This entry records the density and mean nearest-neighbour distance of 17 crystals of space group P4mm. The values came from PBE calculations run in VASP. With PBE, calculated volumes usually came out a little large and the densities correspondingly a little low.

| crystal | density (g/cm³) | mean nearest-neighbour distance (Å) |
|---|---|---|
| Mg2ZnCdSe4 | 5.3 | 2.721 |
| Sr2Pd4BiAs2P | 7.7 | 2.708 |
| BaHfS3 | 5.5 | 2.704 |
| MnFe3Pd2Pt2 | 12.1 | 2.689 |
| Zr2V2SiGe | 6.4 | 2.630 |
| W2Mo2Si7Ge | 8.3 | 2.610 |
| TaAlCu2 | 9.8 | 2.598 |
| SrZrZn4Si4 | 5.1 | 2.579 |
| TiCoNiAg | 8.3 | 2.551 |
| Al2CuRh | 6.5 | 2.535 |
| Co2NiCu4Pt | 10.7 | 2.526 |
| Al3FeNi3Cu | 6.6 | 2.470 |
| Y3GaIn2N6 | 6.6 | 2.248 |
| Mg2Ni3Pd3N2 | 7.4 | 2.123 |
| Mn2Ni3Pd3N2 | 8.3 | 2.103 |
| HfTi2Sn3O9 | 6.1 | 2.007 |
| TaNbP2O10 | 4.7 | 1.612 |

Of the crystals in the table, Mg2ZnCdSe4 had the largest mean nearest-neighbour distance (2.721 Å) and TaNbP2O10 the smallest mean nearest-neighbour distance (1.612 Å). Comparing the density with the mean nearest-neighbour distance gave no clear pattern for this set.